The table lists the distance to the site's neighbours and change in volume per atom of 11 point defects in crystals that contain tantalum, which we calculate with PBE in VASP.

<table>
<tr><th>crystal</th><th>crystal structure</th><th>defect</th><th>mean distance to neighbours (Å)</th><th>change in volume (%)</th></tr>
<tr><td>TaB2</td><td>P6/mmm</td><td>6.25% P, +0.75% biaxial strain in the (0001) plane</td><td>1.91</td><td>2.65</td></tr>
<tr><td>Ta3NbN4</td><td>Pm</td><td>8.33% Zr</td><td>2.20</td><td>1.08</td></tr>
<tr><td>TiTa7C8</td><td>Pmmm</td><td>7.14% W</td><td>2.22</td><td>-0.44</td></tr>
<tr><td>Ta2Nb3N5</td><td>Amm2</td><td>10% C</td><td>2.23</td><td>0.45</td></tr>
<tr><td>TaNb3P4</td><td>Cm</td><td>W-doped, cell of 24 atoms</td><td>2.51</td><td>-0.92</td></tr>
<tr><td>TaCo6W</td><td>P-6m2</td><td>8.33% Ni</td><td>2.55</td><td>0.34</td></tr>
<tr><td>TaP</td><td>WC type</td><td>Hf-doped, −1.2% biaxial strain in the (0001) plane, cell of 36 atoms</td><td>2.57</td><td>0.36</td></tr>
<tr><td>ScTaMo4</td><td>F-43m</td><td>6.25% W</td><td>2.66</td><td>0.14</td></tr>
<tr><td>TaNb3Al12</td><td>Pmmm</td><td>4.17% Ge</td><td>2.85</td><td>-0.11</td></tr>
<tr><td>K2TaNbO6</td><td>Fm-3m</td><td>Hg-doped, cell of 30 atoms</td><td>2.87</td><td>0.19</td></tr>
<tr><td>Ta4Zn5</td><td>I4/mmm</td><td>20% Ag</td><td>2.95</td><td>2.19</td></tr>
</table>

The change in volume per atom ranges from -0.92 % for W-doped TaNb3P4 to 2.65 % for TaB2 with 6.25% P. No consistent trend links the change in volume per atom to the distance to the site's neighbours among the crystals listed.